This section collects the layer spacing, electron affinity, band gap and energy above the bulk of 6 sheets that contain oxygen. Every value was obtained from vdW-DF-cx calculations carried out in SIESTA 5.4.2.

<table>
<tr><th>crystal</th><th>form</th><th>layer spacing (Å)</th><th>electron affinity (eV)</th><th>band gap (eV)</th><th>energy above the bulk (J/m²)</th></tr>
<tr><td>LaIO</td><td>2 layers</td><td>8.9723</td><td>3.231</td><td>3.3</td><td>0.302</td></tr>
<tr><td>MoO3</td><td>2 layers</td><td>7.0845</td><td>6.858</td><td>1.5</td><td>0.365</td></tr>
<tr><td>ScHO2</td><td>2 layers</td><td>6.3439</td><td>1.147</td><td>4.5</td><td>1.012</td></tr>
<tr><td>ZrMo2O8</td><td>2 layers</td><td>5.7736</td><td>5.676</td><td>3.0</td><td>0.516</td></tr>
<tr><td>SnO</td><td>3 layers</td><td>4.7926</td><td>3.659</td><td>0.5</td><td>0.562</td></tr>
<tr><td>CaH2O2</td><td>2 layers</td><td>4.7486</td><td>0.809</td><td>4.1</td><td>0.549</td></tr>
</table>

- In these crystals, a larger band gap generally goes along with a smaller electron affinity.
- Comparing MoO3 with SnO shows a departure from the tendency: MoO3 has the larger band gap (1.5 eV versus 0.5 eV) but the larger electron affinity (6.858 eV versus 3.659 eV).
- Of the crystals listed, MoO3 has the largest electron affinity (6.858 eV), while the smallest electron affinity belongs to CaH2O2 (0.809 eV).